Calculated band gaps of 8 crystals of space group I4_1md are given below. Method: HSE06. Program: VASP 6.6.1. All crystal structures come from a prior relaxation with PBE. Mean atomic mass is fixed by the formula and is not a calculated quantity.

| crystal | band gap (eV) | mean atomic mass (u) |
|---|---|---|
| TiGeO4 | 3.01 | 30.75 |
| TiSnO4 | 3.27 | 38.43 |
| GeSnO4 | 2.53 | 42.56 |
| B2TeS2 | 2.69 | 42.67 |
| NbN | 0.92 | 53.46 |
| Ba2S3 | 2.67 | 74.17 |
| TaN | 1.04 | 97.48 |
| Ba2Te3 | 0.75 | 131.49 |

As a tendency, band gap is smaller in crystals whose mean atomic mass is higher. The tendency does not hold for TiSnO4 and TiGeO4. Although the mean atomic mass of TiSnO4 (38.43 u) is higher than that of TiGeO4 (30.75 u), its band gap (3.27 eV) is larger than that of TiGeO4 (3.01 eV).